### Table of defect formation energy and maximum shift of a host atom for point defects in crystals that contain silicon

This table holds calculated defect formation energy and maximum shift of a host atom for 7 point defects in crystals that contain silicon, obtained with MACE-MPA-0+D3(BJ) in MACE.

| crystal | crystal structure | defect | defect formation energy (eV) | max. shift of a host atom (Å) |
|---|---|---|---|---|
| Al4SiO8 | C2/m | O interstitial, cell of 27 atoms | 2.13 | 0.795 |
| SiC | P6_3mc | C interstitial, cell of 33 atoms | 5.82 | 0.683 |
| Si2CO6 | C2 | Si vacancy, cell of 35 atoms | 14.37 | 0.386 |
| Zn4Si3GeN8 | P1 | N vacancy (site 2 of 8), cell of 31 atoms | 3.39 | 0.297 |
| SiO2 | I4_1/amd | Si vacancy, cell of 29 atoms | 13.60 | 0.223 |
| Si3GeO8 | Pmmm | Si vacancy (site 2 of 3), cell of 35 atoms | 13.94 | 0.118 |
| Co3IrSi4 | R3 | Co-on-Ir antisite, cell of 32 atoms | 0.02 | 0.091 |

The O interstitial in Al4SiO8 had the largest maximum shift of a host atom, 0.795 Å, and the Co-on-Ir antisite in Co3IrSi4 the smallest, 0.091 Å. Across the table, the maximum shift of a host atom gave no clear indication of the defect formation energy.